**Calculated formation energy and mean nearest-neighbour distance of crystals of three elements**

The table below lists the formation energy and mean nearest-neighbour distance of 10 crystals of three elements, as calculated with PBEsol in the unnamed code.

```
crystal       structure  formation energy (eV/atom)  mean nearest-neighbour distance (Å)
Sr2LiPt             R3m                      -0.453                               2.8499
LaTiAl4          P6/mmm                      -0.352                               2.7461
NiSnSb     half-Heusler                      -0.140                               2.7143
TaNbPd2            Pccm                      -0.333                               2.6830
TiCdNi            P-62m                      -0.115                               2.6411
Si3Ge5Sn2            C2                       0.036                               2.4469
ZrCo6Si6         P6/mmm                      -0.688                               2.3502
Ta2AlC         P6_3/mmc                      -0.585                               2.3334
Sr3Ta2O8           R-3m                      -3.003                               1.9833
Ge2SnN4              Pm                       0.041                               1.8674
```

No clear relation between formation energy and mean nearest-neighbour distance is apparent in this table.